**Calculated band gap and density in crystals that contain cadmium**

Here 10 crystals that contain cadmium are listed with band gap and density. These values were calculated in Quantum ESPRESSO with PBE.

```
crystal,structure,band gap (eV),density (g/cm³)
Cd8Te6SeS,Pmm2,0.4,5.40
CdNi2Au2Ge,P-6m2,0.0,12.37
Cd5HgS6,Cm,0.7,5.03
Sr2Cd5Ag5,P-6m2,0.0,7.36
Zn2Cd3Se3S2,Cm,0.8,4.99
CdCuO2,R3m,0.0,6.09
Ba3CdF8,Pm-3m,4.5,5.00
CdCu2O3,I-4m2,0.0,6.25
Zn2CdSnO4,Pm,0.3,6.11
ZnCdHgSe3,P3m1,0.0,6.09
```

The band gap and the density tend to move in opposite directions in this table. One exception is Zn2CdSnO4. Its band gap of 0.3 eV exceeds the 0.0 eV of CdCuO2. Its density, 6.11 g/cm³, is nevertheless higher than the 6.09 g/cm³ of CdCuO2.

Band gaps calculated with PBE are usually smaller than measured ones. The volumes here come from PBE. They are usually slightly too large, so the densities are slightly too low.